## Log entry: volume per atom and density of crystals of three elements

This entry collects volume per atom and density of 18 crystals of three elements. We calculated everything with PET-OMat-S, using UPET. The column for mean atomic mass is just taken from the formula, no calculation involved.

```
crystal       structure  mean atomic mass (u)  volume per atom (Å³)  density (g/cm³)
Zr3Ag3Au2          Pmm2                   124                  19.4           10.601
ScNbSi4          I4/mmm                    42                  17.7            3.917
TaCrN            P4/nmm                    82                  11.2           12.163
GaIn6P7             R3m                    70                  25.7            4.510
Si3Ge2Sn           P3m1                    58                  23.8            4.046
PrAuPb         P6_3/mmc                   182                  26.9           11.233
Zr2VC          P6_3/mmc                    61                  16.3            6.253
Co2NiIr            Pmm2                    92                  11.9           12.842
Hf2TlC         P6_3/mmc                   143                  18.0           13.234
MoSi2C3            Imm2                    31                  11.3            4.600
Ni3Pt3As2         P-4m2                   114                  14.0           13.510
YCoO3              R-3c                    39                  10.4            6.257
HfVSi      half-Heusler                    86                  19.0            7.490
MgCo2S4          spinel                    39                  16.8            3.827
HfPtGe     half-Heusler                   149                  19.6           12.596
Hf4TlSn2           Cmmm                   165                  22.4           12.260
Al3GaP4           P-43m                    34                  20.9            2.729
Hf3Si3N8             Pm                    52                  13.6            6.385
```

- In most cases the crystal with the higher density also has the higher mean atomic mass.
- Not every pair follows it. For Ni3Pt3As2 the density is 13.510 g/cm³ and for PrAuPb it is 11.233 g/cm³, but the mean atomic mass of Ni3Pt3As2 (114 u) is lower than that of PrAuPb (182 u).
- For PrAuPb, the heavier atoms are outweighed by a larger volume per atom: 26.9 Å³, compared with 14.0 Å³ for Ni3Pt3As2. That is why PrAuPb is the less dense of the two.
- Same story for YCoO3 versus Si3Ge2Sn. The density of YCoO3 is higher, 6.257 g/cm³ compared with 4.046 g/cm³, but its mean atomic mass is lower, at 39 u against 58 u for Si3Ge2Sn.
- Why is Si3Ge2Sn less dense than YCoO3 when its atoms are heavier? They take up more space, 23.8 Å³ per atom against 10.4 Å³, and density is simply mean atomic mass divided by volume per atom.
- Splitting the table: the 5 crystals that contain silicon average 5.288 g/cm³ in density, the rest 9.386 g/cm³.